Below are the calculated density of states near the Fermi level and mean nearest-neighbour distance of 18 crystals of space group P-62m. All values come from LAK calculations in VASP 6.6.1.

\begin{tabular}{lrr}
\hline
crystal & DOS within 0.2 eV of the Fermi level (states/eV per atom) & mean nearest-neighbour distance (Å) \\
\hline
ScTa5 & 0.98 & 2.97 \\
Si & 0.41 & 2.57 \\
Ge & 0.46 & 2.91 \\
YAlNi & 0.72 & 2.71 \\
ScHf5 & 0.59 & 3.17 \\
TaAs & 0.32 & 2.55 \\
Al2Ir & 0.22 & 2.57 \\
Pd2Si & 0.22 & 2.50 \\
Al2Ni & 0.36 & 2.51 \\
ScRuGe & 0.22 & 2.63 \\
HfAlNi & 0.35 & 2.58 \\
HfRhSi & 0.50 & 2.58 \\
ScTi5 & 0.82 & 2.94 \\
Ta2CrN3 & 0.23 & 2.03 \\
Pd6Si2Ge & 0.24 & 2.52 \\
TaP & 0.31 & 2.45 \\
Al2Pd & 0.32 & 2.63 \\
HfRhGe & 0.55 & 2.63 \\
\hline
\end{tabular}

For Ge and ScTi5, the mean nearest-neighbour distance is 2.91 Å and 2.94 Å, nearly the same, whereas the density of states near the Fermi level is 0.46 states/eV per atom and 0.82 states/eV per atom. In general, the density of states near the Fermi level is higher where the mean nearest-neighbour distance is larger.

The tendency fails for ScRuGe and Al2Ni. Although ScRuGe has the larger mean nearest-neighbour distance, 2.63 Å against 2.51 Å, its density of states near the Fermi level of 0.22 states/eV per atom is lower than the 0.36 states/eV per atom of Al2Ni. The 4 crystals that contain scandium have a mean density of states near the Fermi level of 0.65 states/eV per atom. For the others, the mean is 0.37 states/eV per atom.